This table holds the electron affinity, ionisation energy and minimum direct gap that I calculated for 11 films with (001) faces. The calculations were done with LDA in GPAW. I took the crystal structures from a previous relaxation with PBE.

```
crystal       crystal structure    film  electron affinity (eV)  ionisation energy (eV)  minimum direct gap (eV)
SiO2(001)              P4_32_12   7.1 Å                   4.908                    8.36                    3.474
ZnWO4(001)                 P2/c  10.0 Å                   4.966                    8.07                    3.321
YNbO4(001)                 P2/c  10.6 Å                   4.273                    7.51                    3.282
GeO2(001)                  Pa-3   9.5 Å                   5.930                    7.75                    1.822
Si2SnO6(001)               C2/c   5.1 Å                   5.345                    7.08                    1.784
PbS(001)              rock salt  12.0 Å                   3.614                    4.80                    1.190
GaSb(001)                  Pa-3   7.5 Å                   4.118                    4.47                    0.620
WSBr(001)                 F-43m  15.1 Å                   4.381                    4.85                    0.466
CdSb(001)                  Pbca  13.1 Å                   4.261                    4.64                    0.434
ZnP2(001)                P2_1/c  11.2 Å                   5.024                    5.35                    0.325
SnO2(001)                rutile   8.1 Å                   6.344                    6.50                    0.154
```

The minimum direct gap and the ionisation energy tend to rise together: a larger minimum direct gap usually comes with a higher ionisation energy. This does not hold for GaSb(001) and SnO2(001). Although GaSb(001) has the larger minimum direct gap (0.620 eV against 0.154 eV), its ionisation energy of 4.47 eV is lower than that of SnO2(001), 6.50 eV. The mean minimum direct gap is 2.306 eV for the 6 crystals that contain oxygen and 0.607 eV for those that do not.